## A worked example: minimum direct gap, volume per atom and effective hole mass in crystals that contain fluorine

Here we look at 9 crystals that contain fluorine. For each one, the minimum direct gap, volume per atom and effective hole mass were computed with SCAN, using GPAW, and the results are collected in the table.

```
crystal  structure  minimum direct gap (eV)  volume per atom (Å³)  hole mass (mₑ)
InF      rock salt                     1.14                20.370           0.272
TlF      rock salt                     2.25                21.228           0.491
K3TeF        Pm-3m                     3.14                28.627           0.751
K3SeF        Pm-3m                     2.99                26.035           0.919
K3SF         Pm-3m                     3.14                24.842           1.087
Tl2SiF6      Fm-3m                     5.27                16.838           1.173
CsF      rock salt                     6.20                27.139           1.962
CaF2      fluorite                     8.23                13.316           1.975
SrF2      fluorite                     7.61                16.109           2.254
```

A crystal with a larger effective hole mass will, more often than not, also have a larger minimum direct gap. The trend breaks for K3SeF and K3TeF: K3SeF has a larger effective hole mass (0.919 mₑ, against 0.751 mₑ for K3TeF), but the minimum direct gap of K3SeF is smaller, at 2.99 eV against 3.14 eV. The largest minimum direct gap belongs to CaF2 (8.23 eV), the smallest to InF (1.14 eV). In K3SF 3.14 eV, K3SeF 2.99 eV, K3TeF 3.14 eV, a single element moves down its group at each step, yet the minimum direct gap goes up at some steps and down at others.